For 11 crystals of space group P-4m2 we have calculated the phonon-limited hole mobility at 300 K, effective hole mass and basal-plane phonon-limited electron mobility at 300 K with PBEsol, using Quantum ESPRESSO, and the results are collected in the following table. Mobilities combine HSE06 bands (VASP) with GGA electron–phonon couplings (Quantum ESPRESSO).

| crystal | hole mobility at 300 K (cm²/(V s)) | hole mass (mₑ) | basal-plane phonon-limited electron mobility at 300 K (cm²/(V s)) |
|---|---|---|---|
| Cd2SeS | 42.91 | 0.198 | 544.03 |
| ScInN2 | 43.87 | 1.103 | 644.81 |
| CdZnS2 | 44.87 | 0.310 | 405.19 |
| ZnCdSe2 | 69.58 | 0.164 | 754.22 |
| Cd2TeS | 114.41 | 0.143 | 675.02 |
| Zn2TeS | 184.66 | 0.228 | 501.89 |
| GaAlAs2 | 222.35 | 0.150 | 1318.84 |
| TiSiC2 | 241.43 | 1.188 | 290.01 |
| GaInP2 | 245.89 | 0.160 | 2327.82 |
| AlInAs2 | 331.35 | 0.110 | 3255.63 |
| AlBAs2 | 837.38 | 0.218 | 168.99 |

The largest effective hole mass in the table belongs to TiSiC2 (1.188 mₑ), the smallest to AlInAs2 (0.110 mₑ). On the whole, the basal-plane phonon-limited electron mobility at 300 K is lower where the effective hole mass is larger. This is a tendency, not a strict law. One departure from the rule is found in ScInN2, whose effective hole mass of 1.103 mₑ is larger than the 0.218 mₑ of AlBAs2, while its basal-plane phonon-limited electron mobility at 300 K of 644.81 cm²/(V s) is higher than the 168.99 cm²/(V s) of AlBAs2.